**Calculated mean nearest-neighbour distance and formation energy of crystals that contain hafnium**

The following mean nearest-neighbour distance and formation energy of 15 crystals that contain hafnium come from calculations I ran in CP2K with PBE. Unlike the other columns, the mean atomic mass is fixed by the formula.

| crystal | structure | mean nearest-neighbour distance (Å) | mean atomic mass (u) | formation energy (eV/atom) |
|---|---|---|---|---|
| Hf3Pt | P6_3/mmc | 2.911 | 182.6 | -0.40 |
| HfTaMoC3 | C2/c | 2.216 | 81.9 | -0.59 |
| Hf2TiSi3 | P-3m1 | 2.613 | 81.5 | -0.60 |
| Hf3TiN4 | Cmmm | 2.231 | 79.9 | -1.87 |
| ZrHfSO | P-6m2 | 2.448 | 79.4 | -1.85 |
| HfTaVC3 | C2/c | 2.174 | 74.4 | -0.72 |
| Hf5SiN8 | F-43m | 2.009 | 73.8 | -1.60 |
| ZrHfTi2Pb4O12 | Imm2 | 2.046 | 69.3 | -2.42 |
| HfTiN2 | Pmmn | 2.184 | 63.6 | -1.74 |
| HfSn3O8 | P-4m2 | 2.054 | 55.2 | -1.85 |
| Sr2ZrHfO6 | I4/m | 2.196 | 54.1 | -3.37 |
| KScHf2O6 | I-42m | 2.153 | 53.7 | -3.17 |
| Sr2HfTiO6 | Fm-3m | 2.160 | 49.8 | -3.29 |
| HfSiSnO6 | P2 | 1.767 | 46.8 | -2.37 |
| HfSi2SnO8 | Pm | 1.873 | 40.1 | -2.38 |

The mean nearest-neighbour distance ranges from 1.767 Å for HfSiSnO6 to 2.911 Å for Hf3Pt. On the whole, the mean atomic mass rises with the mean nearest-neighbour distance, though not for every pair. Sr2ZrHfO6 goes against this. Its mean nearest-neighbour distance is larger than that of Hf5SiN8 (2.196 Å against 2.009 Å), yet its mean atomic mass is lower (54.1 u against 73.8 u). Sr2HfTiO6 and ZrHfTi2Pb4O12 likewise go against the tendency. Although Sr2HfTiO6 has the larger mean nearest-neighbour distance of the two, at 2.160 Å versus 2.046 Å for ZrHfTi2Pb4O12, its mean atomic mass of 49.8 u is lower than that of ZrHfTi2Pb4O12, which is 69.3 u.